Calculations with PBEsol in CP2K supply the electron affinity and minimum direct gap of the 13 films that contain oxygen gathered in the following table. Structural relaxation preceded these calculations and was done with HSE06.

```
crystal          crystal structure    film  electron affinity (eV)  minimum direct gap (eV)
LaTaO4(110)                 Cmc2_1   3.8 Å                   1.716                     4.21
HfO2(100)                   P2_1/c  10.0 Å                   3.746                     3.76
MgGeO3(10-11)                  R-3   4.1 Å                   2.444                     3.09
Ca2Ge3O8(110)                 C2/m  15.4 Å                   3.833                     3.08
Sc6TeO12(10-11)                R-3  11.8 Å                   3.245                     3.00
Mg2V2O7(110)                  C2/m   5.0 Å                   4.747                     2.86
Ba3MoO6(010)                  C2/m   6.0 Å                   1.757                     2.66
NbGaO4(001)                   P2/c  12.4 Å                   4.254                     2.66
TeO2(100)               P2_12_12_1   8.6 Å                   3.981                     2.57
Ba2Sn3O8(110)                 C2/m  11.4 Å                   2.988                     2.05
Ba2Cu2O3(100)                 C2/m   6.5 Å                   1.762                     1.77
SrZnO2(010)                   Pnma   8.3 Å                   2.716                     1.55
Sr3SiO(100)                   Pnma  14.1 Å                   1.366                     0.27
```

Judging from this table, the minimum direct gap says little about the electron affinity. The minimum direct gap ranges from 0.27 eV for Sr3SiO(100) to 4.21 eV for LaTaO4(110). Although MgGeO3(10-11) and Ca2Ge3O8(110) are almost alike in minimum direct gap, at 3.09 eV and 3.08 eV, their electron affinities of 2.444 eV and 3.833 eV are clearly apart.